Calculated Young's modulus, transverse speed of sound and longitudinal speed of sound of crystals that contain tin

Here is what I got for 11 crystals that contain tin. The table lists their Young's modulus, transverse speed of sound and longitudinal speed of sound, all calculated with MACE-MPA-0 in MACE 0.3.16.

```
crystal               Young's modulus (GPa)  transverse speed of sound (km/s)  longitudinal speed of sound (km/s)
ZrSnPb2Se6 (Cm)                       16.29                              1.09                               2.072
Mn3Au3Sn2 (Amm2)                      39.32                              1.11                               2.839
Ge2Sn5C3 (R3m)                        33.12                              1.39                               3.555
ZrSnSe4 (Imma)                        35.92                              1.66                               2.932
YPtSn2 (P4/mmm)                       78.37                              1.73                               3.595
AgSnBO4 (I-4)                         53.48                              1.94                               4.550
Ti2SnPb3O9 (Cm)                       98.69                              2.29                               4.153
ZnSnAsP (I2_12_12_1)                  75.30                              2.43                               4.630
Nb6SnPb (Pm-3)                       167.35                              2.60                               4.810
Ti3SnC (Pm-3m)                       178.84                              3.39                               6.134
Mg3CdSiSnO8 (R3m)                    165.47                              3.63                               7.007
```

- The Young's modulus ranges from 16.29 GPa for ZrSnPb2Se6 up to 178.84 GPa for Ti3SnC.
- Crystals with a higher transverse speed of sound mostly have a higher Young's modulus as well, though not in every case.
- One case that doesn't fit is Ge2Sn5C3 compared with Mn3Au3Sn2. The transverse speed of sound of Ge2Sn5C3 is 1.39 km/s and that of Mn3Au3Sn2 is 1.11 km/s, but the Young's modulus of Ge2Sn5C3 (33.12 GPa) is lower than the 39.32 GPa of Mn3Au3Sn2.